## Calculated electronic permittivity and band gap of crystals that contain copper

Data: electronic permittivity and band gap of 8 crystals that contain copper, each value calculated in the unnamed code with r2SCAN+D4. The crystal structures had been relaxed with r2SCAN beforehand.

| crystal | electronic relative permittivity | band gap (eV) |
|---|---|---|
| CuAg2C3S3N3 (Cm) | 3.7 | 2.377 |
| CuAg2SeC3S2N3 (Cm) | 3.7 | 2.254 |
| CuAg2Se3C3N3 (Cm) | 3.8 | 2.027 |
| CuAg2Se2C3SN3 (Cm) | 3.8 | 2.158 |
| Ba2Cu2O3 (C2/m) | 4.2 | 2.167 |
| Ba2CuAgO3 (Cm) | 4.2 | 1.893 |
| CuPN2 (I-42d) | 6.1 | 2.123 |
| AlGaCu2S4 (I-4) | 6.7 | 1.708 |

Mean electronic permittivity: 3.8 for the 5 crystals that contain silver, 5.7 for the rest. In most cases, a crystal whose band gap is larger has a lower electronic permittivity. Ba2Cu2O3 and CuAg2Se3C3N3 run against this tendency. Ba2Cu2O3 has the larger band gap, 2.167 eV against 2.027 eV, but its electronic permittivity, 4.2, is higher than the 3.8 of CuAg2Se3C3N3.